# Calculated Young's modulus and Debye temperature of crystals that contain germanium

The table lists the Young's modulus and Debye temperature of 13 crystals that contain germanium, as calculated with PET-OMat-S in UPET. The column of mean atomic mass is taken from the formulae and does not depend on the calculations.

| crystal | structure | mean atomic mass (u) | Young's modulus (GPa) | elastic Debye temperature (K) |
|---|---|---|---|---|
| NbCo6Si2Ge4 | P-6m2 | 61.01 | 266 | 516 |
| Ti3Co3SiGe2 | P-62m | 54.86 | 215 | 490 |
| Ti3Co3SiGe2 | P-6 | 54.86 | 208 | 482 |
| Cr2Co2SiGe | P-6m2 | 53.76 | 193 | 454 |
| Ni3RuSi2Ge2 | Pm | 59.82 | 191 | 441 |
| Ni3Ge2 | P-6m2 | 64.27 | 135 | 352 |
| Si3Ge7 | Imm2 | 59.27 | 116 | 388 |
| Mg6SiGe2 | Immm | 35.46 | 100 | 460 |
| CaGe2 | CdI2 type | 61.78 | 79 | 311 |
| SiGe4Sn5 | Cm | 91.22 | 71 | 252 |
| Ca2ZnGe3H2 | Pm | 45.68 | 66 | 314 |
| GeSeS | Imma | 61.22 | 60 | 266 |
| GeSn6C | Cm | 99.61 | 46 | 190 |

The Young's modulus ranges from 46 GPa for GeSn6C to 266 GPa for NbCo6Si2Ge4. In most cases, the Young's modulus is higher where the Debye temperature is higher. An exception is formed by Mg6SiGe2 and Ni3RuSi2Ge2: Mg6SiGe2 has the higher Debye temperature (460 K against 441 K), yet its Young's modulus is lower (100 GPa against 191 GPa).